Calculated minimum optical phonon frequency and elastic constant C44: crystals that contain indium

For each of 15 crystals that contain indium, the table gives minimum optical phonon frequency and elastic constant C44. These are PET-OMat-S results obtained with UPET 0.3.1.

<table>
<tr><th>crystal</th><th>structure</th><th>min. optical phonon at Γ (cm⁻¹)</th><th>C44 (GPa)</th></tr>
<tr><td>In3Co3Ni2Pd4</td><td>P3m1</td><td>30</td><td>12.9</td></tr>
<tr><td>In2Ni3Cu</td><td>P-6m2</td><td>-67</td><td>14.9</td></tr>
<tr><td>K2InCoF6</td><td>Fm-3m</td><td>-67</td><td>15.3</td></tr>
<tr><td>In4Sb3P</td><td>P3m1</td><td>24</td><td>16.0</td></tr>
<tr><td>In2Ag3Au3</td><td>P-6m2</td><td>35</td><td>25.4</td></tr>
<tr><td>NaGdInHg</td><td>P4/nmm</td><td>26</td><td>27.0</td></tr>
<tr><td>AlIn4P2N3</td><td>R3m</td><td>40</td><td>33.5</td></tr>
<tr><td>InCu9Sn2</td><td>P-6m2</td><td>27</td><td>37.5</td></tr>
<tr><td>ScZrInC</td><td>P-6m2</td><td>51</td><td>45.0</td></tr>
<tr><td>In2BP3</td><td>I-4m2</td><td>57</td><td>45.3</td></tr>
<tr><td>CrAlInCu</td><td>P4mm</td><td>103</td><td>60.9</td></tr>
<tr><td>MnInNiPt</td><td>F-43m</td><td>100</td><td>63.3</td></tr>
<tr><td>Ga4InN5</td><td>R3m</td><td>70</td><td>77.8</td></tr>
<tr><td>YAlInN3</td><td>P3m1</td><td>103</td><td>86.3</td></tr>
<tr><td>Ti4AlInC2</td><td>P-6m2</td><td>75</td><td>87.6</td></tr>
</table>

Of the crystals listed, 4 contain aluminium. Their mean minimum optical phonon frequency is 80 cm⁻¹, against 26 cm⁻¹ for the others. As a tendency, minimum optical phonon frequency is higher in crystals whose elastic constant C44 is higher. Compare In4Sb3P and In3Co3Ni2Pd4: elastic constant C44 16.0 GPa against 12.9 GPa, minimum optical phonon frequency 24 cm⁻¹ against 30 cm⁻¹. Here the higher elastic constant C44 comes with a minimum optical phonon frequency that is lower.

Phonon frequencies are listed with imaginary values shown as negative numbers. Any negative value therefore indicates that the structure is unstable in this form.